Crystals of three elements and their calculated effective electron mass and band gap

This table gives the effective electron mass and band gap of 9 crystals of three elements, as obtained from TASK calculations carried out in VASP. We did not relax the structures again. They had already been relaxed with HSE06+D3.

```
crystal    structure  electron mass (mₑ)  band gap (eV)
Bi4Sb2Se3      P-3m1                0.12           0.91
Bi4P2Se3       P-3m1                0.16           1.05
In2TeSe        P-3m1                0.17           1.32
La2Te2S         R-3m                0.69           2.03
GaBN2          P-6m2                0.87           2.43
AsOF              Cc                1.02           5.58
ZnH6C2        P2_1/c                1.19           6.21
H3CF          P2_1/c                1.21           9.72
H7C11N        P2_1/c                1.83           2.66
```

Looking down the table, one sees that the band gap mostly follows the effective electron mass: crystals with a larger effective electron mass usually have a larger band gap. H7C11N is an exception to this trend: its effective electron mass is larger than that of ZnH6C2 (1.83 mₑ against 1.19 mₑ), yet its band gap is smaller (2.66 eV against 6.21 eV).